## Computed band gaps for crystals that contain sulfur

Using VASP 6.6.1, the band gaps of 14 crystals that contain sulfur were calculated with HLE17. The results are tabulated below. All structures had previously been relaxed using HSE06. The mean atomic mass was obtained from the formula, not from the calculations.

```
crystal       structure  mean atomic mass (u)  band gap (eV)
AlCu2BS4            I-4                 36.64            3.1
MnCu2SiS4        Pmn2_1                 42.29            1.6
ZnCu2SiS4        Pmn2_1                 43.60            2.2
Al2Cu2SeS3           C2                 44.53            2.6
GeS2              I-42d                 45.58            3.1
CdCu2SiS4        Pmn2_1                 49.48            2.0
Cu2ZnSnS4           I-4                 54.93            0.9
CdCu2GeS4          Aem2                 55.05            0.9
CdCu2GeS4         I-42m                 55.05            1.2
Al2Ag2SeS3           C2                 55.61            2.9
ZnCdCu4Sn2S8         C2                 57.87            0.9
CdCu2SnS4           I-4                 60.81            0.8
Pt8SeS7              P1                116.50            0.3
Pt4Se3S             P-1                131.16            0.2
```

Crystals with a higher mean atomic mass mostly have a smaller band gap. Not all crystals follow this pattern. For Al2Ag2SeS3, the mean atomic mass is 55.61 u and thus higher than the 42.29 u of MnCu2SiS4, while the band gap of Al2Ag2SeS3 (2.9 eV) is larger than that of MnCu2SiS4 (1.6 eV). The 3 crystals that contain aluminium have a mean band gap of 2.9 eV, against 1.3 eV for the remaining crystals.